Using VASP, the electronic permittivity and band gap of 8 crystals of two elements were calculated with LDA. The results are set out in the table below. The geometries were not relaxed with the method used here but beforehand with PBEsol. Note the difference in kind: the mean atomic mass comes from the formula, not from the calculations.

```
crystal  structure  mean atomic mass (u)  electronic relative permittivity  band gap (eV)
MgF2      fluorite                  20.8                             2.126            6.1
CaF2      fluorite                  26.0                             2.330            7.1
KCl      rock salt                  37.3                             2.422            4.8
KBr      rock salt                  59.5                             2.659            4.1
CaBr2         Pnnm                  66.6                             3.369            4.4
CaI2          Pnnm                  98.0                             4.044            3.2
Si3N4       P6_3/m                  20.0                             4.280            4.1
Si3N4        I-43d                  20.0                             4.692            3.9
```

As a rule, though not always, the crystals whose band gap is larger are those whose electronic permittivity is lower. An exception is CaF2: its band gap is larger than that of MgF2 (7.1 eV against 6.1 eV), yet its electronic permittivity is higher (2.330 against 2.126). Looking down the column for electronic permittivity, we find the highest value for Si3N4 (I-43d) (4.692) and the lowest for MgF2 (2.126).